For 16 crystals that contain oxygen, the density, volume per atom and band gap were calculated with PBE in SIESTA. The values are collected in the following table.

```
crystal	structure	density (g/cm³)	volume per atom (Å³)	band gap (eV)
HfTiPb2O6	Amm2	8.86	13.8	2.34
K3NaCr2O8	P-3m1	2.69	16.4	2.96
HfNb3O8	Pmmm	6.60	12.3	0.00
TiVO4	Pmc2_1	2.79	16.2	0.00
Sr2CuWO6	Fm-3m	6.70	12.9	0.00
InWO3	cubic perovskite	8.91	12.9	0.00
LiTaO3	P6_322	7.79	10.1	3.11
Ni3O4	Fd-3m	5.89	9.7	0.00
Mg3Zn5O8	P3m1	4.44	12.3	1.34
HfO2	rutile	9.10	12.8	3.80
AlAuMo2O8	P2	6.53	11.5	0.49
Li3VNi3O8	R-3m	4.41	9.4	0.00
Hf3GeO8	P-4m2	9.07	11.2	0.88
Sc3AlO6	R3	3.87	11.1	4.32
Li4SO	P4/mmm	1.74	12.1	2.71
Ru3WO8	P2/m	7.75	11.0	0.00
```

The density ranges from 1.74 g/cm³ for Li4SO to 9.10 g/cm³ for HfO2. No clear trend connects the band gap with the density among these crystals. A mean density of 8.41 g/cm³ is found for the 4 crystals that contain hafnium, compared with 5.29 g/cm³ for the rest.